The following 13 arsenic-doped crystals that contain tin were calculated with PBEsol in GPAW 26.7.0. The table gives their change in volume per atom and distance to the site's neighbours.

```
crystal,crystal structure,defect,change in volume (%),mean distance to neighbours (Å)
PbSnS2,Pmmm,"As-doped, cell of 24 atoms",-0.23,2.88
GeSn2Te2Se,P3m1,"As-doped, cell of 24 atoms",-2.30,2.86
SnTe2,Pa-3,"As-doped, cell of 24 atoms",-2.90,2.78
Sn2SeS3,Imm2,"As-doped, cell of 24 atoms",-0.59,2.70
Ge3Sn,R3m,"As-doped, cell of 28 atoms",0.80,2.61
SiGe2Sn,P3m1,"As-doped, cell of 36 atoms",0.22,2.60
Si2Ge3Sn,I-4m2,"As-doped, +1% biaxial strain in the (001) plane, cell of 30 atoms",0.04,2.56
Si2Ge3Sn2C,R3m,"As-doped, cell of 32 atoms",0.21,2.52
Si4Ge7Sn,P3m1,"As-doped, cell of 36 atoms",1.02,2.52
Ge7Sn,P3m1,"As-doped, cell of 32 atoms",-0.80,2.52
Si3Ge2Sn,P3m1,"As-doped, +1% biaxial strain in the (0001) plane, cell of 24 atoms",-0.57,2.48
Si5Ge6Sn,P3m1,"As-doped, cell of 48 atoms",0.20,2.46
Si7Sn,P3m1,"As-doped, cell of 32 atoms",-1.41,2.43
```

As-doped PbSnS2 shows the largest distance to the site's neighbours in the table (2.88 Å). The smallest distance to the site's neighbours belongs to As-doped Si7Sn (2.43 Å). Knowing the distance to the site's neighbours of a crystal here says little about its change in volume per atom. Crystals that contain silicon, 7 in total, average 2.51 Å in distance to the site's neighbours, compared with 2.73 Å for the remaining ones.